**Density of states near the Fermi level and substitution energy across point defects in crystals that contain phosphorus**

For 11 point defects in crystals that contain phosphorus, I ran PBEsol calculations in SIESTA 5.4.2 and collected the density of states near the Fermi level and substitution energy in the table below.

```
crystal	crystal structure	defect	DOS within 0.4 eV of the Fermi level (states/eV per atom)	substitution energy (eV)
NiMoP	P-62m	Pt-doped, cell of 27 atoms	0.6	0.96
MnNiP	P-62m	As-doped, cell of 27 atoms	0.6	1.23
MgPd5P	P4/mmm	Li-doped, cell of 28 atoms	0.4	1.24
BaNi2P4	I4/mmm	La-doped, cell of 28 atoms	0.3	-0.01
AgAsPI	Pmm2	Si-doped, cell of 32 atoms	0.3	0.46
SnP	rock salt	Bi-doped, cell of 32 atoms	0.3	0.50
Au2PbP2	Cmcm	Si-doped, cell of 30 atoms	0.3	1.09
GaSbP6	R3m	Pb-doped, +2% biaxial strain in the (0001) plane, cell of 32 atoms	0.2	0.32
WP2	Cmc2_1	S-doped, cell of 36 atoms	0.2	0.21
Ca2SnPCl3	P4/mmm	S-doped, cell of 28 atoms	0.2	-1.10
Al4PN3	P3m1	S-doped, cell of 32 atoms	0.1	-0.77
```

Li-doped MgPd5P has the highest substitution energy in the table at 1.24 eV, and S-doped Ca2SnPCl3 the lowest substitution energy at −1.10 eV. There is a tendency for the substitution energy to be higher where the density of states near the Fermi level is higher. La-doped BaNi2P4 has a higher density of states near the Fermi level than Pb-doped GaSbP6 (0.3 states/eV per atom vs. 0.2 states/eV per atom), yet the substitution energy of La-doped BaNi2P4 is lower: −0.01 eV vs. 0.32 eV. The defects are neutral, and their energies are for atoms exchanged with the pure elements.